**Results for crystals of space group I-4m2: elastic constant C33 and Debye temperature**

The table below lists the elastic constant C33 and Debye temperature of 10 crystals of space group I-4m2. I calculated all values with PBE in VASP.

```json
[
  {"crystal": "Cd4HgS5", "C33 (GPa)": 65, "elastic Debye temperature (K)": 205.48},
  {"crystal": "ScSnSe2I", "C33 (GPa)": 69, "elastic Debye temperature (K)": 167.91},
  {"crystal": "AlGa2Sb3", "C33 (GPa)": 74, "elastic Debye temperature (K)": 258.72},
  {"crystal": "In5As2P3", "C33 (GPa)": 79, "elastic Debye temperature (K)": 263.79},
  {"crystal": "Al2TlP3", "C33 (GPa)": 100, "elastic Debye temperature (K)": 349.74},
  {"crystal": "AlGa2As3", "C33 (GPa)": 101, "elastic Debye temperature (K)": 341.51},
  {"crystal": "AlGa2P3", "C33 (GPa)": 124, "elastic Debye temperature (K)": 455.76},
  {"crystal": "AlIn2N3", "C33 (GPa)": 193, "elastic Debye temperature (K)": 467.55},
  {"crystal": "AlGa2N3", "C33 (GPa)": 259, "elastic Debye temperature (K)": 677.76},
  {"crystal": "ZrFePdSi2", "C33 (GPa)": 307, "elastic Debye temperature (K)": 483.01}
]
```

The Debye temperature is highest for AlGa2N3, with 677.76 K, and lowest for ScSnSe2I, with 167.91 K. In most cases, the crystal with the higher elastic constant C33 also has the higher Debye temperature. I note an exception in ScSnSe2I and Cd4HgS5: ScSnSe2I has the higher elastic constant C33 (69 GPa, against 65 GPa for Cd4HgS5), while its Debye temperature of 167.91 K is lower than the 205.48 K of Cd4HgS5. I average the Debye temperature separately: 425.17 K for the 6 crystals that contain aluminium, and 280.05 K for the rest.